Listed below are the density of states near the Fermi level, formation energy and mean nearest-neighbour distance of 8 crystals that contain lead, as calculated with LDA in SIESTA 5.4.2. The column for mean atomic mass comes straight from the formula of each crystal, not from the calculations.

| crystal | structure | mean atomic mass (u) | DOS within 0.2 eV of the Fermi level (states/eV per atom) | formation energy (eV/atom) | mean nearest-neighbour distance (Å) |
|---|---|---|---|---|---|
| SiGe2Pb | P3m1 | 95 | 0.132 | 0.25 | 2.49 |
| PbSe2 | rutile | 122 | 0.894 | 0.17 | 2.78 |
| Cu2PbAsP | P4mm | 88 | 0.325 | 0.17 | 2.48 |
| SnPb | F222 | 163 | 0.525 | 0.05 | 3.08 |
| CdSnPb | Fmmm | 146 | 0.397 | 0.05 | 3.05 |
| GaPbTe | R-3m | 135 | 0.513 | 0.01 | 2.70 |
| Pb2NCl | P-4m2 | 116 | 0.493 | -0.22 | 2.49 |
| MoPbSe2S2 | Cm | 88 | 0.446 | -0.40 | 2.51 |

Of all entries, SnPb has the largest mean nearest-neighbour distance (3.08 Å) and Cu2PbAsP the smallest (2.48 Å). Sorting by mean atomic mass brings out a trend: the mean nearest-neighbour distance is mostly larger where the mean atomic mass is higher, even if not in every case. Not every pair follows this. SiGe2Pb has a higher mean atomic mass than MoPbSe2S2, 95 u against 88 u, yet its mean nearest-neighbour distance is smaller: 2.49 Å against 2.51 Å.